The table lists volume per atom and shear modulus for 12 crystals that contain cobalt. All values were calculated with PET-OMat-S in UPET.

<table>
<tr><th>crystal</th><th>structure</th><th>volume per atom (Å³)</th><th>shear modulus (GPa)</th></tr>
<tr><td>FeCoSb4</td><td>Fdd2</td><td>20.446</td><td>59.45</td></tr>
<tr><td>Ta3Co2NiSi3</td><td>P3m1</td><td>15.184</td><td>63.31</td></tr>
<tr><td>CoNiIrRuSi8</td><td>Pmm2</td><td>14.259</td><td>30.92</td></tr>
<tr><td>Co2Pt2Si3Ge</td><td>Pm</td><td>13.845</td><td>73.90</td></tr>
<tr><td>TiMnCo4Sn2</td><td>P4/nmm</td><td>13.788</td><td>81.84</td></tr>
<tr><td>Ti3Co2NiSi3</td><td>Amm2</td><td>13.044</td><td>88.99</td></tr>
<tr><td>CoWSi2</td><td>P4/mmm</td><td>12.751</td><td>74.93</td></tr>
<tr><td>Ti3TaCo8</td><td>R3m</td><td>12.318</td><td>100.08</td></tr>
<tr><td>CoNi2Cu3Rh2</td><td>Fmm2</td><td>12.151</td><td>61.90</td></tr>
<tr><td>Co2NiIr</td><td>R-3m</td><td>12.108</td><td>115.51</td></tr>
<tr><td>CoCu3</td><td>Pmm2</td><td>11.578</td><td>57.48</td></tr>
<tr><td>CoPd3B4</td><td>Pm</td><td>9.993</td><td>56.52</td></tr>
</table>

The highest shear modulus is that of Co2NiIr, at 115.51 GPa. The lowest shear modulus is that of CoNiIrRuSi8, at 30.92 GPa. The shear modulus does not follow the volume per atom in any clear way in these data. Mean shear modulus: 90.30 GPa for the 3 crystals that contain titanium, 65.99 GPa for the rest.

These calculations do not show whether all of these crystals can be made. Some exist only on paper.